Below are band gaps for 10 crystals that contain indium. The values were computed with PBE+D2, using Quantum ESPRESSO. The crystal structures were relaxed beforehand with PBE. Unlike the other values, the mean atomic mass is not computed. It is derived from the formula.

```
crystal             band gap (eV)  mean atomic mass (u)
ScInN2 (R-3m)                 1.9                 46.95
In2Ge2O7 (C2/m)               1.8                 44.26
InS (Pnnm)                    1.5                 73.44
Zn3AlInO6 (R3m)               1.3                 39.45
AlGaInAsP2 (Pmm2)             1.0                 58.07
Al2GaIn4P7 (R3m)              0.7                 57.13
Ga3In2Sb2As3 (Cm)             0.0                 90.71
In2AsP (P-4m2)                0.0                 83.88
MnIn2Ni (P4/mmm)              0.0                 85.82
Al5GaIn2As6N2 (Cm)            0.0                 56.99
```

AlGaInAsP2 and Al5GaIn2As6N2 have nearly the same mean atomic mass (58.07 u and 56.99 u) but clearly different band gaps (1.0 eV and 0.0 eV). Mean atomic mass and band gap tend to move in opposite directions: where mean atomic mass is higher, band gap is mostly smaller.

InS and Al5GaIn2As6N2 depart from this. The mean atomic mass of InS is higher (73.44 u against 56.99 u), but its band gap is larger (1.5 eV against 0.0 eV). Compared with Zn3AlInO6, ScInN2 too has the higher mean atomic mass (46.95 u against 39.45 u) but a band gap that is larger (1.9 eV against 1.3 eV). Of the crystals listed, 4 contain arsenic. Their mean band gap is 0.2 eV, against 1.2 eV for the others.